The gap between filled and empty levels and maximum shift of a host atom of 6 barium interstitials are given in the table below. None of these values is measured: each was calculated with r2SCAN in VASP.

| crystal | crystal structure | defect | gap between filled and empty levels (eV) | max. shift of a host atom (Å) |
|---|---|---|---|---|
| Ba2ZrSnO6 | P4/mmm | Ba interstitial, cell of 31 atoms | 0.00 | 0.60 |
| Ba2ZrTiO6 | Fm-3m | Ba interstitial, cell of 31 atoms | 0.00 | 0.76 |
| Ba2ZnN2 | I4/mmm | Ba interstitial, cell of 26 atoms | 0.00 | 0.63 |
| BaBr2 | Pnma | Ba interstitial, cell of 25 atoms | 0.22 | 1.36 |
| BaClF | P4/nmm | Ba interstitial, cell of 25 atoms | 0.33 | 2.14 |
| BaSr3F8 | Pm-3m | Ba interstitial, cell of 25 atoms | 0.47 | 0.32 |

No clear trend links the gap between filled and empty levels to the maximum shift of a host atom in this set of results.